Results for crystals of two elements: Fermi velocities

The table lists Fermi velocities for 14 crystals of two elements, calculated with rSCAN in GPAW 26.7.0. Before these calculations, all structures were relaxed with r2SCAN. The mean atomic mass is not a result of the calculations, but follows directly from the chemical formula.

```
crystal,mean atomic mass (u),mean Fermi velocity (×10⁵ m/s)
InAu3 (Cu3Au type),176,13.19
AlPt (CsCl type),111,10.88
TaSi2 (I4/mmm),79,8.13
CaAl2 (P6/mmm),31,7.77
LuH2 (fluorite),59,7.68
In2Pb (antifluorite),146,7.63
NbAu2 (P6/mmm),162,6.14
LiIn (Fd-3m),61,5.80
ZrSi (Cmcm),60,5.12
CoN (zinc blende),36,4.97
LaTe (NiAs type),133,3.90
TiRh (P4/mmm),75,3.54
PdPt3 (Cmmm),173,3.26
Ni3Ge (Cu3Au type),62,1.52
```

In Fermi velocity, the table spans from Ni3Ge, at 1.52 ×10⁵ m/s, up to InAu3, at 13.19 ×10⁵ m/s. Knowing the mean atomic mass of a crystal in this set says little about its Fermi velocity.